Calculated band gap and effective hole mass for crystals of space group P2_1/m

For 9 crystals of space group P2_1/m I calculated the band gap and effective hole mass with rev-vdW-DF2 in Quantum ESPRESSO 7.5. The results are in the table that follows.

```json
[
  {"crystal": "SrSnO2", "band gap (eV)": 1.7, "hole mass (mₑ)": 3.3},
  {"crystal": "PdSeO3", "band gap (eV)": 1.1, "hole mass (mₑ)": 2.2},
  {"crystal": "PbSeO3", "band gap (eV)": 2.8, "hole mass (mₑ)": 2.0},
  {"crystal": "TlGeF3", "band gap (eV)": 3.3, "hole mass (mₑ)": 1.3},
  {"crystal": "Mo2SeS3", "band gap (eV)": 0.8, "hole mass (mₑ)": 0.9},
  {"crystal": "Tl4O3", "band gap (eV)": 0.7, "hole mass (mₑ)": 0.6},
  {"crystal": "GeSnTeSe", "band gap (eV)": 0.4, "hole mass (mₑ)": 0.3},
  {"crystal": "Ge4Te2SeS", "band gap (eV)": 0.4, "hole mass (mₑ)": 0.1},
  {"crystal": "GeBiSbTe4", "band gap (eV)": 0.4, "hole mass (mₑ)": 0.1}
]
```

Crystals with a larger band gap tend to have a larger effective hole mass as well, though not in every case. One exception is TlGeF3: its band gap is larger than that of SrSnO2 (3.3 eV against 1.7 eV), yet its effective hole mass is smaller (1.3 mₑ against 3.3 mₑ). Crystals that contain tellurium (3 of them) average 0.4 eV in band gap, while the remaining ones average 1.7 eV.